Table of maximum atomic spin moment and defect formation energy for point defects in crystals that contain iodine

The maximum atomic spin moment and defect formation energy shown here for 10 point defects in crystals that contain iodine come from r2SCAN calculations run in GPAW.

| crystal | crystal structure | defect | max. spin moment of an atom (μB) | defect formation energy (eV) |
|---|---|---|---|---|
| CsRbICl | P4mm | Cl vacancy, cell of 31 atoms | 0.008 | 4.501 |
| Sr2H3I | P-3m1 | I vacancy, cell of 23 atoms | 0.014 | 4.027 |
| BaIF | P4/nmm | I vacancy, cell of 23 atoms | 0.014 | 3.974 |
| Mg2AlIN2 | I-4m2 | I vacancy, cell of 29 atoms | 0.015 | 1.927 |
| CsK3IBr3 | Pm-3m | K vacancy, cell of 31 atoms | 0.075 | 4.938 |
| NaAlI4 | Pnma | Na vacancy, cell of 23 atoms | 0.094 | 3.842 |
| TlPbI3 | Cmcm | I vacancy (site 2 of 2), cell of 29 atoms | 0.101 | 2.697 |
| Cs2SnI4BrCl | I4mm | Cl interstitial, cell of 37 atoms | 0.121 | 0.834 |
| BiSI | Pnma | Bi vacancy, cell of 23 atoms | 0.134 | 3.220 |
| Y3C2I | P-3m1 | Y vacancy (6-fold site), cell of 23 atoms | 0.174 | 7.698 |

Knowing the maximum atomic spin moment of a crystal here doesn't tell you much about its defect formation energy. Each defect is neutral, and its energy assumes atoms are exchanged with the pure elements.